**Density and minimum direct gap of crystals of four elements**

The table lists the density and minimum direct gap of 15 crystals of four elements, calculated with PBEsol in VASP.

```
crystal            density (g/cm³)  minimum direct gap (eV)
YNbNi2Sn2 (R3m)              7.822                     0.78
Y2ScIn3N6 (C2)               6.959                     1.37
LaIn2AsO6 (P-3m1)            6.230                     2.28
SrZrGa2O6 (R32)              6.209                     3.27
Y2Sc2InN5 (C2/m)             5.897                     1.21
V2AuSbO7 (C2)                5.439                     1.85
MgCd4Se4S (Imm2)             5.048                     0.83
ZnAl2GeN4 (Pm)               4.709                     1.52
BaZnC2O6 (R-3m)              4.421                     3.10
Zr3Si6Ge3N16 (P1)            4.237                     2.79
MgZn2Cd3S6 (P3m1)            4.209                     1.37
Al6GaSbAs6 (Cm)              4.012                     1.02
KScPb2S6 (Amm2)              3.853                     0.51
Na5InSe2S2 (P2_1)            3.065                     1.69
KGeAsO (R3m)                 2.616                     0.71
```

The minimum direct gap ranges from 0.51 eV for KScPb2S6 to 3.27 eV for SrZrGa2O6. The density and the minimum direct gap vary here without a clear connection. A near match in density (4.237 g/cm³ for Zr3Si6Ge3N16, 4.209 g/cm³ for MgZn2Cd3S6) comes with a clear gap in minimum direct gap (2.79 eV against 1.37 eV).